Calculated values only: band gap, ionisation energy, electron affinity and mean nearest-neighbour distance of 6 films with (11-20) faces, obtained with GPAW 26.7.0 at the r2SCAN level.

| crystal | crystal structure | film | band gap (eV) | ionisation energy (eV) | electron affinity (eV) | mean nearest-neighbour distance (Å) |
|---|---|---|---|---|---|---|
| AlTlAsP(11-20) | P3m1 | 8.2 Å | 1.242 | 5.36 | 4.118 | 2.441 |
| CdHgTeS(11-20) | P3m1 | 6.6 Å | 1.701 | 5.80 | 4.103 | 2.562 |
| Al2InAs3(11-20) | P3m1 | 8.2 Å | 1.532 | 5.49 | 3.961 | 2.465 |
| MgPbTeSe(11-20) | R3m | 6.4 Å | 0.976 | 4.78 | 3.804 | 2.734 |
| BaS(11-20) | NiAs type | 8.7 Å | 2.503 | 4.29 | 1.782 | 3.063 |
| CsLiS(11-20) | P6_3/mmc | 6.4 Å | 2.349 | 3.79 | 1.435 | 2.643 |

A larger electron affinity tends to come with a smaller mean nearest-neighbour distance in this set. CdHgTeS(11-20) and Al2InAs3(11-20) go against this: CdHgTeS(11-20) has the larger electron affinity (4.103 eV against 3.961 eV), yet its mean nearest-neighbour distance is larger, 2.562 Å against 2.465 Å. Between AlTlAsP(11-20) (2.441 Å) and BaS(11-20) (3.063 Å) lies the whole spread of mean nearest-neighbour distance in this table.